**Computed formation energy, mean nearest-neighbour distance and density for crystals of space group I4mm**

Below are 7 crystals of space group I4mm with their formation energy, mean nearest-neighbour distance and density. We computed them with PBE, using VASP. Calculations like these cannot tell whether each crystal can be made. Some of them exist only on paper.

| crystal | formation energy (eV/atom) | mean nearest-neighbour distance (Å) | density (g/cm³) |
|---|---|---|---|
| NaLaIrO4 | -1.8341 | 2.09 | 7.29 |
| KLiTa2Al2Bi2O12 | -2.3369 | 2.04 | 7.28 |
| LaScPbO4 | -2.7637 | 2.16 | 7.14 |
| LaZnNi2Si | -0.5382 | 2.49 | 6.78 |
| Ba3Zr2Te3S4 | -1.5438 | 2.79 | 4.73 |
| Sr2CaZr2O7 | -3.1735 | 2.18 | 4.71 |
| Ti2VSi5Ge | -0.3284 | 2.63 | 4.69 |

In density, Ti2VSi5Ge sits at the bottom with 4.69 g/cm³. NaLaIrO4 sits at the top with 7.29 g/cm³. A higher density tends to go with a smaller mean nearest-neighbour distance. NaLaIrO4 is an exception. Its density is higher than that of KLiTa2Al2Bi2O12 (7.29 g/cm³ against 7.28 g/cm³), but its mean nearest-neighbour distance is larger (2.09 Å against 2.04 Å). For the 3 crystals that contain lanthanum, the density averages 7.07 g/cm³. The remaining crystals average 5.35 g/cm³. With 4.73 g/cm³ and 4.71 g/cm³, Ba3Zr2Te3S4 and Sr2CaZr2O7 are nearly equal in density. Their mean nearest-neighbour distance is not: 2.79 Å versus 2.18 Å.